Table 1 lists the change in volume per atom and distance to the site's neighbours of 12 point defects in crystals that contain antimony, calculated at the PBEsol level with GPAW.

| crystal | crystal structure | defect | change in volume (%) | mean distance to neighbours (Å) |
|---|---|---|---|---|
| Al4SbAs2P | Pm | Te-doped, cell of 32 atoms | 0.13 | 2.7034 |
| GaIn2Sb2As | P3m1 | 25% Pb | 3.19 | 2.9439 |
| Cu3SbS4 | I-42m | Ge-doped, cell of 32 atoms | -1.93 | 2.2801 |
| NiCuSb2 | P-3m1 | 25% Al | 4.22 | 2.7092 |
| Al3Ga3Sb4As2 | Cm | Si-doped, cell of 24 atoms | -2.15 | 2.4326 |
| Ga3SbAs2 | Imm2 | 16.7% Fe | -2.72 | 2.4065 |
| CdSnSb2 | I-42d | 12.5% In, +0.75% biaxial strain in the (001) plane | -0.33 | 2.8071 |
| GaSb | zinc blende | 12.5% Ge | 1.65 | 2.7083 |
| Al2Ga2SbAs3 | P-4m2 | Si-doped, cell of 32 atoms | -1.56 | 2.4513 |
| TaNbSb2 | Imm2 | 25% Se | -3.77 | 2.6839 |
| Ga5SbAs4 | R3m | Pb-doped, cell of 30 atoms | 2.67 | 2.7351 |
| LiSb | P4/mmm | Au-doped, cell of 32 atoms | 0.30 | 3.0687 |

Among the crystals listed, the largest change in volume per atom is found for NiCuSb2 with 25% Al, at 4.22 %, while TaNbSb2 with 25% Se has the smallest, at -3.77 %. A larger change in volume per atom is, for most entries, accompanied by a larger distance to the site's neighbours. Exceptions do occur. NiCuSb2 with 25% Al has a larger change in volume per atom than Au-doped LiSb (4.22 % against 0.30 %), yet its distance to the site's neighbours is smaller (2.7092 Å against 3.0687 Å).